## Calculated volume per atom and density across crystals that contain antimony

Below are calculated volume per atom and density for 9 crystals that contain antimony. The calculations used PET-OMAD-S and ran in UPET 0.3.1. Unlike the other values, the mean atomic mass is fixed by the formula alone.

| crystal | mean atomic mass (u) | volume per atom (Å³) | density (g/cm³) |
|---|---|---|---|
| TaSbSe5 (I4mm) | 100 | 44.6 | 3.7 |
| Ca4In4Sb3As (R3m) | 88 | 29.5 | 5.0 |
| Al4BiSb3 (P-4m2) | 85 | 29.8 | 4.7 |
| Al2Ga3Sb4As (R3m) | 83 | 27.6 | 5.0 |
| Al3Ga2BSb6 (Cm) | 80 | 26.7 | 5.0 |
| Ga3SbAsP (P3m1) | 73 | 23.6 | 5.1 |
| Ga5SbAs2P2 (I-4m2) | 68 | 22.7 | 5.0 |
| Li4In2SbAs (Pmma) | 57 | 18.5 | 5.1 |
| Al4SbAs2N (Pmm2) | 49 | 20.1 | 4.1 |

Sort the crystals by volume per atom, and the mean atomic mass mostly climbs along with it. Not every crystal fits. Al4BiSb3 has a larger volume per atom than Ca4In4Sb3As, 29.8 Å³ against 29.5 Å³. Yet its mean atomic mass is lower, 85 u against 88 u. TaSbSe5 has the largest volume per atom in the table, at 44.6 Å³. Li4In2SbAs has the smallest, at 18.5 Å³.